The following 12 crystals of two elements were calculated with WC in SIESTA 5.4.2, and the table gives their minimum direct gap and mean nearest-neighbour distance.

```
crystal  structure  minimum direct gap (eV)  mean nearest-neighbour distance (Å)
BP            R-3m                      2.4                                 1.88
SiO2      fluorite                      1.8                                 1.98
LuF3     ReO3 type                      6.7                                 2.13
RbO          P-62m                      2.0                                 2.14
GeS2        P3_121                      1.6                                 2.27
SrS2        I4/mmm                      1.5                                 2.47
CdSe2         Pa-3                      0.8                                 2.56
SiSn        P6_3mc                      0.3                                 2.61
Na3As     P6_3/mmc                      0.2                                 2.95
PbBr2         Pnma                      3.1                                 3.02
SrTe     rock salt                      2.7                                 3.31
CsI      rock salt                      4.1                                 3.81
```

CsI has the largest mean nearest-neighbour distance in this set (3.81 Å). The smallest value is that of BP (1.88 Å). Sorting the crystals by mean nearest-neighbour distance gives no systematic ordering of the minimum direct gap.